This table collects calculated values for 7 crystals of space group R-3m that contain iodine. The properties shown are Poisson's ratio, elastic constant C44, transverse speed of sound and lattice parameter a, and every value comes from PET-MAD-S 1.6 calculations in UPET.

| crystal | Poisson's ratio | C44 (GPa) | transverse speed of sound (km/s) | a (Å) |
|---|---|---|---|---|
| Li4IN | 0.2411 | 24.7 | 2.777 | 3.8671 |
| Li4AgI5 | 0.2450 | 13.8 | 1.766 | 4.2651 |
| KNaI2 | 0.2588 | 11.7 | 1.587 | 4.7444 |
| Cd2AsI | 0.3468 | 11.7 | 1.509 | 4.1929 |
| Pb2IN | 0.3339 | 28.8 | 1.491 | 3.9158 |
| Cs2Rb2PI | 0.3323 | 3.9 | 1.006 | 6.0783 |
| Hg2AsI | 0.4367 | 7.3 | 0.791 | 4.2347 |

There is a tendency in the table: where the Poisson's ratio is higher, the transverse speed of sound is usually lower. It is a tendency, not a strict law, so some crystals may not follow it. We can see an exception when we compare Cd2AsI with Cs2Rb2PI. Cd2AsI has the higher Poisson's ratio (0.3468 against 0.3323), and yet its transverse speed of sound of 1.509 km/s is higher than the 1.006 km/s of Cs2Rb2PI. The Poisson's ratio spans a range from 0.2411 for Li4IN up to 0.4367 for Hg2AsI. These are the lowest and highest values in the table.